## Results for point defects in crystals that contain tin: defect formation energy and outward shift of the neighbours

The table below lists the defect formation energy and outward shift of the neighbours of 7 point defects in crystals that contain tin. I calculated all values with MACE-MPA-0 in MACE.

```
crystal    crystal structure                                                defect  defect formation energy (eV)  mean outward shift of neighbours (Å)
SnSiO4               P-42_1m             O vacancy (3-fold site), cell of 23 atoms                          4.26                                   0.0
Hf2GeSnO8               Pmmm             O vacancy (site 1 of 6), cell of 23 atoms                          4.10                                  -0.1
Si2SnC3                 P3m1             C vacancy (site 4 of 6), cell of 35 atoms                          2.97                                   0.0
SiSnC2                 P-4m2                          Sn vacancy, cell of 31 atoms                          2.37                                   0.1
SiGeSn2                 P3m1           Ge vacancy (next to 4 Si), cell of 31 atoms                          1.28                                  -0.6
Si5Ge3Sn6                 Cm  Si vacancy (next to 1 Ge and 3 Si), cell of 27 atoms                          1.25                                  -0.5
Si3GeSn2                P3m1                   Sn-on-Ge antisite, cell of 24 atoms                          0.44                                   0.1
```

The defect formation energy and the outward shift of the neighbours do not appear to be related in any clear way here. Split into two groups, the table gives a mean outward shift of the neighbours of -0.3 Å for the 4 crystals that contain germanium and 0.0 Å for all others. Each defect is neutral, and any atom added or removed is exchanged with its pure element.